Longitudinal speed of sound, lattice parameter c, elastic constant C33 and estimated Vickers hardness of crystals with the wurtzite structure

For 8 crystals with the wurtzite structure, we calculated longitudinal speed of sound, lattice parameter c, elastic constant C33 and estimated Vickers hardness with SevenNet-l3i5 in SevenNet. The results are in the table.

| crystal | longitudinal speed of sound (km/s) | c (Å) | C33 (GPa) | estimated Vickers hardness (GPa) |
|---|---|---|---|---|
| BN | 14.7 | 4.22 | 825 | 42 |
| SiC | 10.9 | 5.07 | 460 | 19 |
| InN | 5.4 | 5.79 | 215 | 8 |
| SiGe | 5.7 | 6.49 | 135 | 6 |
| InP | 4.8 | 6.89 | 109 | 5 |
| SiSn | 4.4 | 7.05 | 98 | 4 |
| InAs | 3.8 | 7.12 | 81 | 3 |
| InSb | 3.1 | 7.69 | 55 | 2 |

BN has the highest elastic constant C33, at 825 GPa. InSb has the lowest elastic constant C33, at 55 GPa. The order by elastic constant C33 and the order by estimated Vickers hardness are identical, with no exception.